# Survey of films with (110) faces: electron affinity and band gap

This table gives calculated electron affinity and band gap for 8 films with (110) faces. The method is vdW-DF-cx, and the program is SIESTA. The crystal structures had been relaxed with PBE before these calculations.

| crystal | crystal structure | film | electron affinity (eV) | band gap (eV) |
|---|---|---|---|---|
| Al2O3(110) | C2/m | 11.4 Å | 3.41 | 3.2 |
| B3P2N(110) | – | 10 Å, N at the surface | 4.26 | 0.7 |
| SiGeO4(110) | C222_1 | 15.2 Å | 4.18 | 4.1 |
| Na2HgO2(110) | I4/mmm | 4.9 Å | 2.42 | 2.0 |
| Y2Si2O7(110) | C2/m | 10.8 Å | 1.87 | 4.3 |
| HfGeTe4(110) | Cmc2_1 | 11.5 Å | 4.25 | 0.5 |
| Li2Te(110) | antifluorite | 11.5 Å | 2.11 | 3.0 |
| AgPS3(110) | C2/m | 11.3 Å | 4.07 | 1.5 |

The largest band gap belongs to Y2Si2O7(110) (4.3 eV), the smallest band gap to HfGeTe4(110) (0.5 eV). In general, the electron affinity is smaller where the band gap is larger, though not in every case. Compare SiGeO4(110) with Na2HgO2(110): a larger band gap for SiGeO4(110) (4.1 eV against 2.0 eV) comes with a larger electron affinity (4.18 eV against 2.42 eV).